**Table of formation energy and minimum direct gap for crystals that contain sulfur**

Using SIESTA at the PBEsol+D3(BJ) level, we calculated the formation energy and minimum direct gap of 16 crystals that contain sulfur. The results are tabulated below. The calculations do not produce the mean atomic mass, which is determined by the formula of each crystal.

| crystal | structure | formation energy (eV/atom) | mean atomic mass (u) | minimum direct gap (eV) |
|---|---|---|---|---|
| CsCu3S2 | C2/m | -0.599 | 65 | 0.765 |
| SrCdS2O8 | Amm2 | -1.884 | 33 | 3.412 |
| Cd2SeS | P3m1 | -0.567 | 84 | 0.744 |
| Zn5SeS4 | I-4m2 | -0.765 | 53 | 2.135 |
| Mg5SeS4 | I-4m2 | -1.456 | 33 | 3.102 |
| LiCuS | half-Heusler | -0.829 | 34 | 1.218 |
| ZnCdS2O8 | Amm2 | -1.404 | 31 | 3.879 |
| Zn5Te2S3 | I-4m2 | -0.478 | 68 | 1.261 |
| GaInS2 | R3m | -0.686 | 62 | 0.985 |
| Mg4CdSe3S2 | I-4m2 | -1.174 | 51 | 2.157 |
| BaBiS2F | P4/nmm | -2.000 | 86 | 0.768 |
| Li2CdSnS4 | I-42m | -1.030 | 47 | 1.907 |
| Mg2SeS | P3m1 | -1.350 | 40 | 2.700 |
| Zn7Se3S4 | R3m | -0.741 | 59 | 1.682 |
| Ag4SO | P-43m | 0.103 | 80 | 0.902 |
| ZnHgS2 | Cm | -0.568 | 83 | 0.711 |

Sorting the table by formation energy shows the minimum direct gap generally decreasing, with some exceptions. Compare Zn5SeS4 with BaBiS2F: the former has the higher formation energy, at -0.765 eV/atom against -2.000 eV/atom, but its minimum direct gap of 2.135 eV is larger than the 0.768 eV of BaBiS2F. At 0.103 eV/atom, the formation energy of Ag4SO is the highest in the set. At the other end, BaBiS2F has a formation energy of -2.000 eV/atom.